Calculations with PBEsol, performed in VASP 6.6.1, provide the formation energy, density of states near the Fermi level and elastic constant C33 of the 10 crystals of space group P3m1 tabulated below.

```
crystal,formation energy (eV/atom),DOS within 0.2 eV of the Fermi level (states/eV per atom),C33 (GPa)
Al2BSb2As,0.2819,0.10,152
Si3Sn,0.1363,0.10,169
Zn2AsI,-0.2858,0.16,35
In2AuPd2,-0.4027,0.39,247
TaWN,-0.4669,0.58,454
Ga2CO,-0.4955,0.12,216
Al2GaNi2,-0.5827,0.27,318
CaAlAs,-0.6075,0.11,56
Al2GaAsN2,-0.6689,0.18,262
Hf2NbC2N,-1.1940,0.26,499
```

Ordering the crystals by density of states near the Fermi level shows that the elastic constant C33 mostly follows. Those with a higher density of states near the Fermi level usually have a higher elastic constant C33. Against this tendency, Zn2AsI has a higher density of states near the Fermi level than Si3Sn (0.16 states/eV per atom and 0.10 states/eV per atom) but a lower elastic constant C33 (35 GPa and 169 GPa). Averaged over the 3 crystals that contain nitrogen, the elastic constant C33 is 405 GPa. The average for the other crystals is 170 GPa. The crystals Hf2NbC2N and Zn2AsI mark the two ends of the range in elastic constant C33, with 499 GPa and 35 GPa, respectively.